**Crystals with the bcc structure: elastic constant C11 and volume per atom**

The table lists elastic constant C11 and volume per atom for 11 crystals with the bcc structure, calculated with MACE-MPA-0 in MACE 0.3.16.

| crystal | C11 (GPa) | volume per atom (Å³) |
|---|---|---|
| Ta | 240.6 | 18.27 |
| In | 32.3 | 27.50 |
| Li | 21.9 | 20.17 |
| W | 586.7 | 16.00 |
| Cu | 117.5 | 12.11 |
| Co | 196.3 | 11.10 |
| Cr | 461.6 | 11.76 |
| Sc | 28.5 | 24.55 |
| Rb | 8.7 | 88.41 |
| Na | 8.2 | 36.62 |
| Mg | 40.2 | 22.67 |

Rb has the largest volume per atom, 88.41 Å³. Co has the smallest, 11.10 Å³. In most pairs of crystals, the one with the higher elastic constant C11 has the smaller volume per atom. An exception: W has a higher elastic constant C11 than Co (586.7 GPa, 196.3 GPa), while its volume per atom of 16.00 Å³ is larger than the 11.10 Å³ of Co. Likewise, Ta does not follow the tendency when set against Cu. Its elastic constant C11 is higher (240.6 GPa compared with 117.5 GPa), and still its volume per atom is larger (18.27 Å³ compared with 12.11 Å³).